Using VASP 6.6.1 with r2SCAN, we computed the densities of states near the Fermi level of 17 crystals of space group Immm. The table summarizes the results. The structures had been relaxed beforehand with PBEsol. No calculation is needed for the mean atomic mass, which the formula fixes.

```
crystal     mean atomic mass (u)  DOS within 0.2 eV of the Fermi level (states/eV per atom)
GaIn2As2P                  80.03                                                       0.51
Sb2Se3                     96.09                                                       0.55
Ti2CrN3                    31.63                                                       0.35
Ta2VC3                     74.81                                                       0.41
Ba2Sn3                    126.16                                                       0.50
Mn3Ga4                     63.39                                                       0.37
NbPSe                      67.62                                                       0.41
Zr2Hf3N5                   78.80                                                       0.28
V3B4                       28.01                                                       0.38
MgHg2Se3                  110.40                                                       0.29
Ta2NbV2C5                  61.67                                                       0.43
ZrTi4N5                    35.27                                                       0.40
CuAg2PdSn2                103.85                                                       0.34
Zr2ZnNiGe2                 75.30                                                       0.38
Ba2CuO3                    64.37                                                       0.11
CoW2B2                     89.65                                                       0.46
VNi2                       56.11                                                       0.81
```

In this set, the density of states near the Fermi level is highest for VNi2 (0.81 states/eV per atom) and lowest for Ba2CuO3 (0.11 states/eV per atom). For these crystals, knowing the mean atomic mass says little about the density of states near the Fermi level. For the 4 crystals that contain vanadium, the mean density of states near the Fermi level is 0.51 states/eV per atom, compared with 0.38 states/eV per atom for all other entries.